Young's modulus, bulk modulus and Debye temperature of crystals that contain arsenic

The table below lists the Young's modulus, bulk modulus and Debye temperature of 9 crystals that contain arsenic, as calculated with PBEsol in VASP 6.6.1.

| crystal | structure | Young's modulus (GPa) | bulk modulus (GPa) | elastic Debye temperature (K) |
|---|---|---|---|---|
| WAs2 | C2/m | 239.4 | 165 | 379.8 |
| NbAs2 | C2/m | 238.8 | 139 | 453.0 |
| NiAs2 | C2/c | 127.8 | 91 | 351.4 |
| CuAsS | Pnma | 83.0 | 79 | 313.8 |
| Sr2TiTaNi2As4 | C222 | 81.0 | 77 | 259.8 |
| Ca3Ag3As2P | P-62m | 109.3 | 72 | 336.1 |
| Ga4SbAs2P | Pm | 99.0 | 67 | 320.0 |
| AlIn4As3P2 | C2 | 80.7 | 65 | 281.6 |
| In6As5P | P3m1 | 68.2 | 57 | 240.9 |

On the whole, the crystals with the higher Debye temperature are also those with the higher Young's modulus. An exception is NbAs2. Its Debye temperature of 453.0 K exceeds the 379.8 K of WAs2, but its Young's modulus, 238.8 GPa, is lower than that of WAs2, 239.4 GPa.

The Young's modulus ranges from 68.2 GPa for In6As5P to 239.4 GPa for WAs2. A mean Young's modulus of 89.3 GPa is found for the 4 crystals that contain phosphorus, compared with 154.0 GPa for the rest.